### Calculated work function, mean nearest-neighbour distance and surface energy for a set of films with (001) faces

Listed below are 14 films with (001) faces together with their work function, mean nearest-neighbour distance and surface energy. These quantities were computed with PBE, and the calculations were run in Quantum ESPRESSO.

```
crystal         crystal structure    film  work function (eV)  mean nearest-neighbour distance (Å)  surface energy (J/m²)
Ti3CN2(001)                  Immm   9.1 Å               3.041                                 2.07                  2.623
NbB(001)                     Cmcm   6.3 Å               3.557                                 2.05                  3.242
ScN(001)                rock salt  13.6 Å               3.569                                 2.21                  1.180
Mo2C(001)                    Pbcn   7.8 Å               3.696                                 2.07                  3.199
LaAs(001)               rock salt  15.5 Å               3.705                                 3.05                  0.559
Ti2C(001)                   Fd-3m   6.5 Å               3.800                                 2.08                  1.937
ZrPtSi(001)                  Pnma  11.4 Å               3.838                                 2.58                  2.304
In2Ni3Bi2(001)               C2/m  10.4 Å               4.176                                 2.60                  0.691
Co(001)                     Fd-3m   4.3 Å               4.254                                 2.29                  2.441
PtSn4(001)                   Ccce   9.8 Å               4.340                                 2.73                  0.594
Al3Ni2Cu2(001)               C2/m   5.9 Å               4.353                                 2.39                  1.744
PdGe(001)                    Pnma   6.3 Å               4.359                                 2.51                  1.164
AlPt(001)                   P2_13   9.8 Å               4.510                                 2.56                  1.387
Au2Pd(001)                   Cmcm   8.2 Å               5.199                                 2.84                  1.156
```

The table shows a tendency for the surface energy to decrease as the mean nearest-neighbour distance increases, such that crystals with a larger mean nearest-neighbour distance mostly have a lower surface energy. One deviation concerns ZrPtSi(001) and ScN(001). The mean nearest-neighbour distance is larger for ZrPtSi(001), at 2.58 Å against 2.21 Å, but the surface energy of ZrPtSi(001), 2.304 J/m², is higher than that of ScN(001), 1.180 J/m². Among the crystals in the table, NbB(001) has the highest surface energy, at 3.242 J/m², and LaAs(001) has the lowest surface energy, at 0.559 J/m². On average, the surface energy is 2.586 J/m² for the 3 crystals that contain carbon and 1.497 J/m² for the others.